Given below are minimum direct gaps of 6 crystals of space group P6_3mc, as calculated with vdW-DF-C09 using SIESTA. A separate PBEsol relaxation preceded these calculations. No calculation was needed for the mean atomic mass, which follows directly from the formula.

| crystal | minimum direct gap (eV) | mean atomic mass (u) |
|---|---|---|
| ZnCdSe2 | 0.81 | 83.9 |
| NaSnN | 1.32 | 51.9 |
| NbInC2 | 0.94 | 57.9 |
| ZnS | 2.40 | 48.7 |
| SnC | 1.11 | 65.4 |
| SiC | 3.07 | 20.0 |

A higher mean atomic mass mostly goes with a smaller minimum direct gap here. Against this trend, the minimum direct gap of SnC (1.11 eV) is larger than that of NbInC2 (0.94 eV), even though the mean atomic mass of SnC (65.4 u) is higher than that of NbInC2 (57.9 u). SiC has the largest minimum direct gap in the table, at 3.07 eV. ZnCdSe2 has the smallest, at 0.81 eV.